Listed here are 6 point defects in crystals that contain arsenic together with their maximum atomic spin moment and maximum gap near the Fermi level, which were computed with HSE06 using VASP. The calculations start from structures that had already been relaxed with r2SCAN.

| crystal | crystal structure | defect | max. spin moment of an atom (μB) | max. gap near the Fermi level (eV) |
|---|---|---|---|---|
| Sr2As | I4/mmm | Ge-doped, cell of 30 atoms | 0.03 | 0.3 |
| BiAs2S4 | P1 | Ge-doped, cell of 28 atoms | 0.19 | 1.0 |
| GaAlAs2 | Cm | Ga vacancy (site 1 of 2), cell of 31 atoms | 0.31 | 1.2 |
| AlAs | zinc blende | Ni-doped, cell of 32 atoms | 1.44 | 0.8 |
| K3Ag3As2 | R-3m | Si-doped, cell of 32 atoms | 0.17 | 0.6 |
| Al2AsP | P-4m2 | As vacancy, cell of 31 atoms | 0.04 | 0.6 |

The maximum gap near the Fermi level and the maximum atomic spin moment tend to rise together: where the maximum gap near the Fermi level is larger, the maximum atomic spin moment is mostly larger too. The tendency does not hold for every pair. Ge-doped BiAs2S4 has the larger maximum gap near the Fermi level (1.0 eV against 0.8 eV for Ni-doped AlAs), yet its maximum atomic spin moment of 0.19 μB is smaller than that of Ni-doped AlAs, at 1.44 μB. For the 3 crystals that contain aluminium, the mean maximum atomic spin moment comes to 0.60 μB, and for the others to 0.13 μB. The maximum atomic spin moment is largest for Ni-doped AlAs, at 1.44 μB, and smallest for Ge-doped Sr2As, at 0.03 μB.